Using GPAW, the volume per atom, effective electron mass and density of the 8 crystals of three elements collected in this table were computed with PBEsol.

| crystal | structure | volume per atom (Å³) | electron mass (mₑ) | density (g/cm³) |
|---|---|---|---|---|
| ZrSnO4 | C2 | 25.447 | 0.78 | 2.98 |
| SiGeO4 | Cc | 15.063 | 0.53 | 3.03 |
| FeHO2 | C2/c | 8.655 | 4.73 | 4.26 |
| YVO4 | I4_1/amd | 13.089 | 1.10 | 4.31 |
| SiGe2Sn | I-42d | 24.598 | 0.12 | 4.93 |
| NaAgBr2 | P3m1 | 24.416 | 0.26 | 4.94 |
| MgHgSe2 | P3m1 | 27.607 | 0.05 | 5.76 |
| Cd4Te3Se | P-43m | 32.326 | 0.05 | 5.85 |

Moving to entries with a larger effective electron mass, one usually finds that the density is lower. An exception is FeHO2: its effective electron mass (4.73 mₑ) is larger than that of ZrSnO4 (0.78 mₑ), yet its density, 4.26 g/cm³, is higher than that of ZrSnO4 (2.98 g/cm³). The lowest density is found for ZrSnO4 (2.98 g/cm³), the highest density for Cd4Te3Se (5.85 g/cm³). The 4 crystals that contain oxygen have a mean density of 3.64 g/cm³, compared with 5.37 g/cm³ for the rest.